### Calculated bulk modulus, formation energy and Young's modulus for crystals that contain zirconium

Here are calculated values for 10 crystals that contain zirconium, covering bulk modulus, formation energy and Young's modulus, obtained with PBE using SIESTA.

```
crystal	structure	bulk modulus (GPa)	formation energy (eV/atom)	Young's modulus (GPa)
ZrHfCd2O6	R3	136.8	-2.50	114.3
ScZrRu6C2	P4/mmm	247.9	-0.35	380.1
ZrC	rock salt	223.0	-0.97	391.8
ZrCu	CsCl type	125.0	-0.09	81.0
ZrAl2Cu	P4/nmm	101.9	-0.33	153.0
ZrPtGe	half-Heusler	154.1	-0.98	160.0
ZrCrMo2	P2/m	193.6	0.17	169.0
ZrSn3C4	P-43m	119.9	0.60	156.6
Zr3SnC4	P-43m	134.2	0.02	109.3
ZrCdO3	R32	135.4	-2.48	107.7
```

As a rough rule in this table, the Young's modulus is higher for crystals whose bulk modulus is higher, although not every pair follows it. The trend breaks for ZrCdO3 relative to ZrAl2Cu, where a higher bulk modulus (135.4 GPa rather than 101.9 GPa) comes with a Young's modulus that is lower, namely 107.7 GPa rather than 153.0 GPa.

Likewise, the bulk modulus of ZrHfCd2O6 is higher than that of ZrSn3C4 (136.8 GPa compared with 119.9 GPa), although its Young's modulus (114.3 GPa) is lower than the 156.6 GPa found for ZrSn3C4. The mean Young's modulus is 259.4 GPa over the 4 crystals that contain carbon and 130.8 GPa over the others.